The table lists the maximum gap near the Fermi level and defect formation energy of 6 point defects in crystals that contain strontium, as calculated with LDA in GPAW 26.7.0.

| crystal | crystal structure | defect | max. gap near the Fermi level (eV) | defect formation energy (eV) |
|---|---|---|---|---|
| BaSrTi2O6 | Cm | O vacancy (site 3 of 4), cell of 29 atoms | 2.116 | 5.596 |
| SrTiO3 | cubic perovskite | O interstitial, cell of 41 atoms | 0.918 | 3.646 |
| Sr2CaF6 | P-3m1 | Ca vacancy, cell of 35 atoms | 6.928 | 14.630 |
| Ba3SrTa2O9 | P-3m1 | Ta vacancy, cell of 29 atoms | 2.088 | 18.446 |
| Sr3ZrTi2O9 | P-3m1 | Sr vacancy (site 2 of 2), cell of 29 atoms | 2.312 | 9.308 |
| SrAu2Se4 | I4_1/a | Se-on-Au antisite, cell of 28 atoms | 0.372 | 0.950 |

The maximum gap near the Fermi level ranges from 0.372 eV for the Se-on-Au antisite in SrAu2Se4 to 6.928 eV for the Ca vacancy in Sr2CaF6. In most cases, the crystals with a larger maximum gap near the Fermi level are also those with a higher defect formation energy. An exception is found in the Sr vacancy in Sr3ZrTi2O9 and the Ta vacancy in Ba3SrTa2O9: although the maximum gap near the Fermi level of the Sr vacancy in Sr3ZrTi2O9 is larger (2.312 eV against 2.088 eV), its defect formation energy is lower than that of the Ta vacancy in Ba3SrTa2O9 (9.308 eV against 18.446 eV). Although the maximum gap near the Fermi level of the O vacancy in BaSrTi2O6 (2.116 eV) is close to that of the Ta vacancy in Ba3SrTa2O9 (2.088 eV), their defect formation energy differs clearly: 5.596 eV against 18.446 eV.

The energies listed are those of neutral defects, with the pure elements as the reservoir for exchanged atoms.